For 13 crystals that contain oxygen, the table gives the maximum atomic spin moment and mean nearest-neighbour distance as calculated with PBE in VASP 6.6.1.

| crystal | max. spin moment of an atom (μB) | mean nearest-neighbour distance (Å) |
|---|---|---|
| GdScO3 (P3m1) | 6.76 | 2.179 |
| MnH4Cl2O2 (C2/m) | 4.49 | 1.386 |
| MnCd3O4 (P4/mmm) | 4.45 | 2.353 |
| Fe2OF3 (Pmn2_1) | 3.97 | 2.004 |
| V2FeAuO7 (C2) | 3.92 | 1.784 |
| Li3NbFe3O8 (R-3m) | 3.87 | 2.056 |
| LiMn2AgO4 (P2/m) | 3.58 | 2.005 |
| CrPbO2 (P4/mmm) | 3.03 | 2.161 |
| ScFeBiO (P4/nmm) | 2.63 | 2.390 |
| Cr3GeO8 (Pmmm) | 2.12 | 1.908 |
| Ba2LaRuO6 (R-3) | 1.99 | 2.176 |
| BaSrZrRuO6 (Pmmm) | 1.38 | 2.194 |
| Sr4V3O10 (I4/mmm) | 0.43 | 2.098 |

The mean nearest-neighbour distance does not follow the maximum atomic spin moment in any clear way here. The table places GdScO3 at one end of the maximum atomic spin moment range, with 6.76 μB, and Sr4V3O10 at the other, with 0.43 μB. The maximum atomic spin moment of MnH4Cl2O2 (4.49 μB) is close to that of MnCd3O4 (4.45 μB), while their mean nearest-neighbour distances differ clearly: 1.386 Å against 2.353 Å.